# Effective electron mass, band gap and effective hole mass of crystals of space group Cm

For 9 crystals of space group Cm, the effective electron mass, band gap and effective hole mass were calculated with r2SCAN in VASP 6.6.1, and the results are collected in the table. The geometries come from an earlier relaxation with PBE+D3(BJ).

```
crystal        electron mass (mₑ)  band gap (eV)  hole mass (mₑ)
AsPI4N2                       1.3            1.5            1.37
Bi2Sb2Se3S3                   0.2            0.7            0.58
Bi2Sb2TeSe2S3                 0.2            0.6            0.28
Sn3Se4S2                      0.3            0.8            0.62
Bi2Sb2Te3S3                   0.1            0.4            0.24
GaB3AsN3                      0.8            0.6            0.37
HfPtSe3S                      0.5            0.5            0.54
Hf2TiSnS8                     0.6            0.6            0.65
In2TeSe                       0.1            0.6            0.18
```

Of the crystals in the table, AsPI4N2 has the largest band gap at 1.5 eV, and Bi2Sb2Te3S3 has the smallest, at 0.4 eV. Crystals with a larger band gap tend to have a larger effective hole mass as well. In2TeSe and HfPtSe3S go against this tendency. The band gap of In2TeSe is larger (0.6 eV against 0.5 eV), while its effective hole mass is smaller: 0.18 mₑ against 0.54 mₑ. The 6 crystals that contain sulfur have a mean band gap of 0.6 eV, compared with 0.9 eV for the others.